Table of volume per atom and shear modulus for crystals that contain tungsten

All values in the table were calculated with RPBE using SIESTA. They cover the volume per atom and shear modulus of 8 crystals that contain tungsten.

```
crystal	volume per atom (Å³)	shear modulus (GPa)
RhW (P4/mmm)	15.145	149.74
WO3 (ReO3 type)	14.178	126.44
TaWMo2 (P2/m)	16.686	110.56
ZrW2Mo (P2/m)	17.484	75.91
ZrW (Cmmm)	18.949	48.25
WS3 (ReO3 type)	26.290	42.12
WC (zinc blende)	13.157	28.64
Ca2CrWO8 (I-4m2)	15.357	24.87
```

No systematic dependence of the volume per atom on the shear modulus is apparent. RhW marks the upper end of the shear modulus range with 149.74 GPa, and Ca2CrWO8 the lower end with 24.87 GPa.